# Computed elastic constant C13, elastic constant C11 and lattice parameter a of some crystals of space group R-3

Calculations with PBE in the unnamed code give the elastic constant C13, elastic constant C11 and lattice parameter a of the 13 crystals of space group R-3 collected in the table.

| crystal | C13 (GPa) | C11 (GPa) | a (Å) |
|---|---|---|---|
| VMnB2O6 | 73.73 | 292 | 4.672 |
| Li2TaPO6 | 136.99 | 340 | 4.933 |
| Al3InO6 | 103.96 | 378 | 5.002 |
| TiNiO3 | 112.64 | 312 | 5.063 |
| MgTiO3 | 80.22 | 312 | 5.096 |
| Li2NbVO6 | 86.51 | 276 | 5.138 |
| Li2TaNbO6 | 96.40 | 263 | 5.210 |
| GaInO3 | 104.82 | 296 | 5.298 |
| NaTaO3 | 25.59 | 207 | 5.382 |
| TlSbO3 | 2.03 | 112 | 5.409 |
| KSbO3 | 21.36 | 159 | 5.480 |
| GaInS3 | 44.93 | 123 | 6.423 |
| GaInSe3 | 36.19 | 92 | 6.784 |

Of all the crystals listed, Li2TaPO6 has the highest elastic constant C13 (136.99 GPa) and TlSbO3 the lowest (2.03 GPa). Crystals with a higher elastic constant C11 mostly have a higher elastic constant C13 as well. An exception is VMnB2O6: its elastic constant C11 is higher than that of Li2TaNbO6 (292 GPa against 263 GPa), yet its elastic constant C13 is lower (73.73 GPa against 96.40 GPa).